### Sheets that contain chlorine: ionisation energy, effective hole mass and energy above the bulk

Below are calculated ionisation energy, effective hole mass and energy above the bulk for 8 sheets that contain chlorine. The values come from r2SCAN+D3(BJ) calculations run in VASP.

```
crystal	form	ionisation energy (eV)	hole mass (mₑ)	energy above the bulk (J/m²)
GaTeCl	2 layers	6.81	0.32	0.252
ZrNCl	2 layers	6.85	1.40	0.278
ZnCdBr2Cl2	2 layers	7.55	0.86	0.208
BiClO	single layer	7.71	0.79	0.423
AlCl3	4 layers	8.14	1.82	0.202
CdCl2	single layer	8.36	1.11	0.194
MgCl2	4 layers	8.43	7.16	0.211
YCl3	single layer	8.75	2.94	0.149
```

A higher ionisation energy mostly goes with a larger effective hole mass. BiClO and ZrNCl do not follow this: BiClO has the higher ionisation energy (7.71 eV against 6.85 eV), but its effective hole mass is smaller (0.79 mₑ against 1.40 mₑ).